What follows is a table of 14 crystals of space group C2/m. The density, mean nearest-neighbour distance and formation energy given for each were calculated in UPET with PET-OMAD-S+D3(BJ).

| crystal | density (g/cm³) | mean nearest-neighbour distance (Å) | formation energy (eV/atom) |
|---|---|---|---|
| BiSbTe3 | 7.75 | 3.01 | −0.171 |
| BiSbTe2Se | 7.64 | 2.96 | −0.240 |
| NbAs2 | 7.88 | 2.57 | −0.612 |
| MgCdCl4 | 3.47 | 2.51 | −1.584 |
| CaMg2Cl6 | 2.46 | 2.50 | −2.174 |
| WSeS | 9.18 | 2.43 | −0.799 |
| YSc2InN4 | 6.06 | 2.25 | −1.565 |
| Y2Sc3InN6 | 5.84 | 2.24 | −1.734 |
| Y2Sc3GaN6 | 5.53 | 2.21 | −1.752 |
| Y2Sc3AlN6 | 5.10 | 2.18 | −1.909 |
| ScGa2In3N6 | 7.66 | 2.17 | −0.393 |
| Sc3GaN4 | 5.16 | 2.17 | −1.715 |
| Sc3AlN4 | 4.43 | 2.14 | −1.979 |
| Sr2MgB2S6 | 3.17 | 2.08 | −1.369 |

- The formation energy spans a range from −2.174 eV/atom for CaMg2Cl6 up to −0.171 eV/atom for BiSbTe3.
- As a broad tendency, the crystals with the higher formation energy are also those with the higher density, but the tendency admits exceptions.
- Sr2MgB2S6 is an exception: its formation energy is higher than that of Y2Sc3GaN6 (−1.369 eV/atom against −1.752 eV/atom), yet its density is lower, 3.17 g/cm³ against 5.53 g/cm³.
- Consider the series Y2Sc3AlN6 −1.909 eV/atom, Y2Sc3GaN6 −1.752 eV/atom, Y2Sc3InN6 −1.734 eV/atom. One element is replaced by the next one down its group, and each time the formation energy increases.
- Among the 4 crystals that contain yttrium, the mean formation energy is −1.740 eV/atom. The remaining crystals have a mean of −1.104 eV/atom.